**Electron affinity and band gap, films with (10-10) faces**

Listed below are 7 films with (10-10) faces. Their electron affinity and band gap were calculated in SIESTA 5.4.2 with LDA. Structures were relaxed beforehand with r2SCAN.

```
crystal	crystal structure	film	electron affinity (eV)	band gap (eV)
YAuO2(10-10)	P6_3/mmc	6.1 Å	2.90	2.89
Zn2CdHg3Se3S3(10-10)	P31m	6.2 Å	4.03	1.91
MgZn2Cd3O6(10-10)	P31m	5.1 Å	4.56	1.39
SiGe(10-10)	wurtzite	10.2 Å, H-capped	3.64	0.83
GaSb(10-10)	wurtzite	7.5 Å	4.10	0.58
MgPb3S4(10-10)	R-3m	3.5 Å	4.18	0.27
InN(10-10)	wurtzite	15.3 Å	5.10	0.24
```

YAuO2(10-10) tops the table in band gap with 2.89 eV, and InN(10-10) comes last with 0.24 eV. Electron affinity tends to fall as band gap rises in this table. For MgZn2Cd3O6(10-10) the band gap is larger than for GaSb(10-10) (1.39 eV, 0.58 eV), but the electron affinity is larger (4.56 eV, 4.10 eV).